## Computed mean nearest-neighbour distance and density, crystals of space group Imm2

The table below gives calculated mean nearest-neighbour distance and density for 11 crystals of space group Imm2, obtained with SevenNet-l3i5 as implemented in SevenNet.

```
crystal,mean nearest-neighbour distance (Å),density (g/cm³)
AlB2N3,1.6271,3.40
CaHfAl2O6,1.9477,6.04
HfAl2PbO6,1.9737,8.26
ZrAl2PbO6,1.9816,6.86
AlB2P3,2.0303,2.84
AlB2As3,2.1406,4.68
Y2AlIn2N5,2.2754,6.45
AlB2Sb3,2.3823,5.22
CoNiRuGe6,2.4555,7.65
In5Ni6Pd,2.5731,8.38
Ba2Si3Ge,2.7196,4.49
```

No consistent link between mean nearest-neighbour distance and density is apparent in these data. CaHfAl2O6 (1.9477 Å) and HfAl2PbO6 (1.9737 Å) are almost matched in mean nearest-neighbour distance, yet their density differs noticeably, at 6.04 g/cm³ and 8.26 g/cm³ respectively. The values of mean nearest-neighbour distance span from 1.6271 Å (AlB2N3) up to 2.7196 Å (Ba2Si3Ge).